**Substitution energy and distance to the site's neighbours calculated for tin-doped crystals**

Listed below are 7 tin-doped crystals together with their substitution energy and distance to the site's neighbours. Each value comes from a calculation with PBE in GPAW.

| crystal | crystal structure | defect | substitution energy (eV) | mean distance to neighbours (Å) |
|---|---|---|---|---|
| BiFeO3 | R3c | Sn-doped, cell of 30 atoms | -0.20 | 2.0963 |
| HfC | P6_3/mmc | Sn-doped, cell of 32 atoms | 4.21 | 2.3222 |
| BaSi2 | P4_132 | Sn-doped, cell of 24 atoms | 0.03 | 2.6920 |
| Ga3Te4 | Fd-3m | Sn-doped, cell of 28 atoms | 0.14 | 3.0600 |
| GaInCu2Se4 | I-4 | Sn-doped, cell of 32 atoms | 1.14 | 2.7311 |
| GaS | – | Sn-doped, sheet, cell of 36 atoms | 1.85 | 2.6360 |
| BAs | wurtzite | Sn-doped, −2% biaxial strain in the (0001) plane, cell of 36 atoms | 2.25 | 2.2022 |

- Of the crystals in the table, Sn-doped Ga3Te4 has the largest distance to the site's neighbours, at 3.0600 Å, and Sn-doped BiFeO3 has the smallest, at 2.0963 Å.
- There is no clear connection between the substitution energy and the distance to the site's neighbours of these crystals.
- Of the crystals in the table, 3 contain gallium. Their mean distance to the site's neighbours is 2.8090 Å, while the remaining crystals average 2.3282 Å.

The energies listed assume neutral defects and atoms exchanged with the pure elements.